I ran r2SCAN calculations in GPAW on 7 crystals of space group Cc, and the table below collects their minimum direct gaps. The mean atomic mass is not a calculated result. It follows directly from the formula.

```
crystal    minimum direct gap (eV)  mean atomic mass (u)
Cu2GeS3                       0.43                 49.32
SiGeSnTe6                     0.68                109.45
LiAsSe2                       0.99                 59.95
Na4SnO3                       2.29                 32.33
Mg2GeSnO6                     2.91                 33.59
GeO2                          4.17                 34.88
InP3O9                        5.50                 27.06
```

As a rule, the mean atomic mass is lower where the minimum direct gap is larger, with some exceptions. GeO2 and Na4SnO3 do not fit the tendency. With 4.17 eV against 2.29 eV, GeO2 has the larger minimum direct gap, while its mean atomic mass of 34.88 u is higher than the 32.33 u of Na4SnO3. Averaged over the 4 crystals that contain oxygen, the minimum direct gap is 3.72 eV, against 0.70 eV for the rest. Of all entries, InP3O9 shows the largest minimum direct gap, 5.50 eV. At the other end is Cu2GeS3, with 0.43 eV.